Here we compare 6 point defects in crystals that contain hafnium by their distance to the site's neighbours and change in volume per atom. Every value comes from a MACE-MPA-0 calculation in MACE 0.3.16.

\begin{tabular}{lrrrr}
\hline
crystal & crystal structure & defect & mean distance to neighbours (Å) & change in volume (\%) \\
\hline
HfTiN & Cmmm & 25\% Pb & 2.563 & 2.84 \\
Hf4TaC5 & I4/m & 5\% Cl & 2.523 & 1.91 \\
Zr4HfN5 & R-3m & 8.33\% Sn & 2.306 & 0.70 \\
ZrHf4N5 & R-3m & H-doped, cell of 30 atoms & 2.300 & 0.03 \\
Ba2ZrHfO6 & P4/mmm & Sn-doped, cell of 40 atoms & 2.108 & -0.20 \\
Zr2HfTi2N5 & C2/m & 16.7\% Ta & 2.200 & -1.00 \\
\hline
\end{tabular}

Crystals with a larger distance to the site's neighbours mostly have a larger change in volume per atom as well. Compare Zr2HfTi2N5 with 16.7% Ta with Sn-doped Ba2ZrHfO6. The distance to the site's neighbours is larger for Zr2HfTi2N5 with 16.7% Ta, 2.200 Å against 2.108 Å, and still the change in volume per atom of Zr2HfTi2N5 with 16.7% Ta is smaller: −1.00 % against −0.20 %. The distance to the site's neighbours ranges from 2.108 Å for Sn-doped Ba2ZrHfO6 up to 2.563 Å for HfTiN with 25% Pb.